# Elastic constant C11, basal-plane product of resistivity and mean free path, basal-plane Drude plasma energy and formation energy of crystals that contain ruthenium

Let's look at 8 crystals that contain ruthenium. We use the unnamed code with PBEsol to calculate their elastic constant C11, basal-plane product of resistivity and mean free path, basal-plane Drude plasma energy and formation energy, and the table sums them up.

| crystal | C11 (GPa) | basal-plane product of resistivity and mean free path (×10⁻¹⁶ Ω m²) | basal-plane Drude plasma energy (eV) | formation energy (eV/atom) |
|---|---|---|---|---|
| NiAgRu2 (P4/mmm) | 346.9 | 4.85 | 7.058 | 0.510 |
| Ta2CuRu (I4/mmm) | 260.0 | 8.11 | 5.817 | −0.071 |
| Nb3AlRu2 (P4/mmm) | 353.7 | 8.22 | 5.013 | −0.201 |
| Ta3AlRu2 (P4/mmm) | 403.2 | 9.63 | 4.620 | −0.235 |
| RuWN2 (P3m1) | 385.3 | 9.91 | 4.600 | 0.061 |
| TiCuRuW (P4mm) | 315.8 | 12.80 | 4.116 | −0.090 |
| TiRu2Ge (P4/mmm) | 396.3 | 17.81 | 3.979 | −0.580 |
| LaGaRu (P4/nmm) | 150.6 | 28.62 | 2.548 | −0.513 |

Of all these crystals, TiRu2Ge shows the lowest formation energy at −0.580 eV/atom, while NiAgRu2 reaches 0.510 eV/atom, the highest formation energy here. If we compare any two crystals, the one with the higher formation energy most often has the higher basal-plane Drude plasma energy as well. Take RuWN2 and Nb3AlRu2. The formation energy of RuWN2 is higher, 0.061 eV/atom against −0.201 eV/atom, but its basal-plane Drude plasma energy, 4.600 eV, is lower than that of Nb3AlRu2, 5.013 eV. TiCuRuW and Ta3AlRu2 break the pattern too: TiCuRuW has the higher formation energy (−0.090 eV/atom against −0.235 eV/atom), yet its basal-plane Drude plasma energy is lower, 4.116 eV against 4.620 eV.